# Computed density and mean nearest-neighbour distance for crystals of space group P4/nmm

We calculated the density and mean nearest-neighbour distance of 11 crystals of space group P4/nmm. The method was optB88-vdW. The calculations ran in CP2K. The column with the mean atomic mass needs no calculation. The formula determines it.

| crystal | mean atomic mass (u) | density (g/cm³) | mean nearest-neighbour distance (Å) |
|---|---|---|---|
| CaGeCl4 | 42.42 | 2.88 | 2.666 |
| SrSiN2 | 35.93 | 4.61 | 1.995 |
| SrGeN2 | 47.07 | 5.36 | 2.069 |
| SrBiS2F | 75.94 | 5.40 | 2.587 |
| KZnBi | 104.49 | 5.46 | 3.155 |
| CuO | 39.77 | 5.48 | 1.970 |
| SrSnN2 | 58.59 | 5.60 | 2.199 |
| MoSO | 48.00 | 5.63 | 2.276 |
| LaPd2Sb2 | 119.05 | 8.24 | 2.835 |
| PtSO | 81.05 | 10.21 | 2.311 |
| AlAu | 111.98 | 10.68 | 2.582 |

The largest mean nearest-neighbour distance in the table belongs to KZnBi, at 3.155 Å. The smallest belongs to CuO, at 1.970 Å. The mean atomic mass and the mean nearest-neighbour distance tend to rise together. There may be exceptions. Compare SrSnN2 with CaGeCl4. SrSnN2 has a mean atomic mass of 58.59 u, CaGeCl4 one of 42.42 u. Still, SrSnN2 has a smaller mean nearest-neighbour distance, with 2.199 Å against 2.666 Å. The series SrSiN2 1.995 Å, SrGeN2 2.069 Å, SrSnN2 2.199 Å replaces one element by the next one down the group. Each step raises the mean nearest-neighbour distance.